# Worked example: distance to the site's neighbours and change in volume per atom of point defects in crystals that contain copper

Here are 9 point defects in crystals that contain copper together with their distance to the site's neighbours and change in volume per atom. These values are calculated, not measured: the method is r2SCAN, and the program is the unnamed code.

| crystal | crystal structure | defect | mean distance to neighbours (Å) | change in volume (%) |
|---|---|---|---|---|
| InCuSe2 | I-42d | 25% W | 2.3948 | 5.70 |
| Cu2ZnSnS4 | I-42m | Pb-doped, cell of 40 atoms | 2.7815 | 4.27 |
| Mg2InCuS4 | I-42m | Cd-doped, cell of 32 atoms | 2.5438 | 3.27 |
| SrCuAs | P6_3/mmc | 12.5% Sn | 2.5530 | 2.67 |
| Na2LiCuSe2 | P-6m2 | As-doped, cell of 54 atoms | 2.3420 | 0.29 |
| Y2Ga8Cu | P4/mmm | Al-doped, cell of 33 atoms | 3.0119 | 0.01 |
| CuPN2 | I-42d | Ni-doped, cell of 64 atoms | 2.0752 | -0.08 |
| Mg6CuSb | Amm2 | 2.08% In | 3.1231 | -0.31 |
| CuGe2As3 | Cc | Al-doped, cell of 36 atoms | 2.4546 | -0.36 |

If we sort the crystals by change in volume per atom, the distance to the site's neighbours values come out in no recognisable order.